For this exercise I calculated the defect formation energy and maximum shift of a host atom of 8 point defects in crystals that contain tellurium with PET-OMat-S, running UPET, and collected the results in the table below.

```
crystal	crystal structure	defect	defect formation energy (eV)	max. shift of a host atom (Å)
CrAgTe2	R3m	Te-on-Cr antisite, cell of 28 atoms	1.3	0.325
In2TeSe	P4/mmm	Te vacancy, cell of 31 atoms	1.0	0.283
PtTe2	CdI2 type	Te vacancy, cell of 26 atoms	1.0	0.093
KInTe2	I4/mcm	K-on-In antisite, cell of 32 atoms	0.9	0.527
Cs2Te3	Cmc2_1	Te vacancy (5-fold site), cell of 29 atoms	0.0	1.064
Cu2SiTe3	Imm2	Cu-on-Si antisite, cell of 30 atoms	0.0	0.079
SnSb2Te2S2	R-3m	Te vacancy, cell of 27 atoms	-0.1	0.662
SnTe	rock salt	Li interstitial, cell of 33 atoms	-0.6	0.274
```

The defect formation energy ranges from −0.6 eV for the Li interstitial in SnTe up to 1.3 eV for the Te-on-Cr antisite in CrAgTe2. I find no clear connection between defect formation energy and maximum shift of a host atom among these crystals. I treat the defects as neutral and take the pure elements as the source and sink for exchanged atoms.